# Table of change in volume per atom and distance to the site's neighbours for point defects in crystals that contain silicon

We calculated the change in volume per atom and distance to the site's neighbours of 14 point defects in crystals that contain silicon with PBE, using GPAW, and list them in the following table.

| crystal | crystal structure | defect | change in volume (%) | mean distance to neighbours (Å) |
|---|---|---|---|---|
| Si4GeC3 | P-43m | 25% Al | 1.96 | 2.147 |
| LaCu2Si2 | I4/mmm | 25% Pd | 1.98 | 2.479 |
| Si4Ge7Sn | Cm | 12.5% P | 0.07 | 2.450 |
| Si3Ge5Sn2 | Imm2 | 10% P | −0.94 | 2.397 |
| CoNi4Si10 | Immm | 10% In | 4.95 | 2.686 |
| SiGe2 | Cmcm | As-doped, cell of 24 atoms | 1.43 | 2.515 |
| SiGe | Cm | 8.33% Co | −1.28 | 2.280 |
| TiSi | Pnma | 25% V | −2.82 | 2.578 |
| Si | Ia-3 | 1.56% As | 0.20 | 2.469 |
| Si3N4 | P6_3/m | Se-doped, cell of 28 atoms | 5.21 | 2.316 |
| Si3Ge3N8 | P-6 | Al-doped, cell of 28 atoms | 0.25 | 1.858 |
| Ni2Si | Pnma | 25% Al | 0.96 | 2.475 |
| Si3SnC4 | P3m1 | Sc-doped, +1.5% biaxial strain in the (0001) plane, cell of 32 atoms | 0.68 | 2.154 |
| Zr2SiGe | P2_1/m | 12.5% Nb | −1.63 | 2.792 |

TiSi with 25% V sits at the bottom of the change in volume per atom range with −2.82 %, and Se-doped Si3N4 at the top with 5.21 %. Within these crystals, the change in volume per atom gives little guide to the distance to the site's neighbours.